# Nitrogen interstitials: density of states near the Fermi level and defect formation energy

Consider 11 nitrogen interstitials. For each of them, density of states near the Fermi level and defect formation energy were calculated with PBE, using GPAW 26.7.0, and the results are collected in the table.

| crystal | crystal structure | defect | DOS within 0.4 eV of the Fermi level (states/eV per atom) | defect formation energy (eV) |
|---|---|---|---|---|
| MoN | P6_3mc | N interstitial, cell of 33 atoms | 0.434 | 6.939 |
| W3MoB8 | P3m1 | N interstitial, cell of 49 atoms | 0.270 | 3.426 |
| Ir3WO8 | Immm | N interstitial, cell of 25 atoms | 0.373 | 3.342 |
| ZrNbC2 | R-3m | N interstitial, cell of 29 atoms | 0.279 | 2.927 |
| HfTi2CN2 | I4/mmm | N interstitial, cell of 31 atoms | 0.306 | 2.752 |
| NbSi2 | P6_222 | N interstitial, cell of 28 atoms | 0.304 | 1.768 |
| W2C | Pbcn | N interstitial, cell of 25 atoms | 0.508 | 1.407 |
| TaMoN | P4/nmm | N interstitial, cell of 25 atoms | 0.340 | 0.924 |
| Al5CuWMo | Cmmm | N interstitial, +1.5% biaxial strain in the (110) plane, cell of 33 atoms | 0.225 | 0.669 |
| ZrSi | Cmcm | N interstitial, cell of 25 atoms | 0.385 | 0.576 |
| Al4RhIr | I4/mmm | N interstitial, cell of 25 atoms | 0.311 | -0.944 |

If the crystals are sorted by defect formation energy, the density of states near the Fermi level column does not follow in any clear way. Of all entries, the N interstitial in W2C shows the highest density of states near the Fermi level (0.508 states/eV per atom), while the N interstitial in Al5CuWMo shows the lowest (0.225 states/eV per atom).